## Formation energy, volume per atom and effective electron mass for a set of crystals of space group R32

The table lists the formation energy, volume per atom and effective electron mass of 8 crystals of space group R32, calculated with PBEsol in VASP 6.6.1.

| crystal | formation energy (eV/atom) | volume per atom (Å³) | electron mass (mₑ) |
|---|---|---|---|
| Mg6P3Br2Cl | -0.8259 | 23.613 | 0.25 |
| InBiO3 | -1.4056 | 14.634 | 0.46 |
| LaYAl2S6 | -1.5452 | 19.469 | 0.78 |
| GaIn3O6 | -1.7152 | 11.977 | 0.16 |
| GaInO3 | -1.7703 | 11.215 | 0.18 |
| CaZrGa2O6 | -2.5352 | 10.699 | 0.81 |
| LaLuGa2O6 | -2.7432 | 11.255 | 0.42 |
| LaYGa2O6 | -2.7888 | 11.341 | 0.51 |

The volume per atom mostly rises with the formation energy: a higher formation energy tends to come with a larger volume per atom. Compare GaInO3 and LaYGa2O6: the formation energy is -1.7703 eV/atom against -2.7888 eV/atom, so higher for GaInO3, but the volume per atom of GaInO3, 11.215 Å³, is smaller than the 11.341 Å³ of LaYGa2O6. The highest formation energy belongs to Mg6P3Br2Cl (-0.8259 eV/atom), the lowest to LaYGa2O6 (-2.7888 eV/atom). The 5 crystals that contain gallium have a mean formation energy of -2.3105 eV/atom, the others one of -1.2589 eV/atom.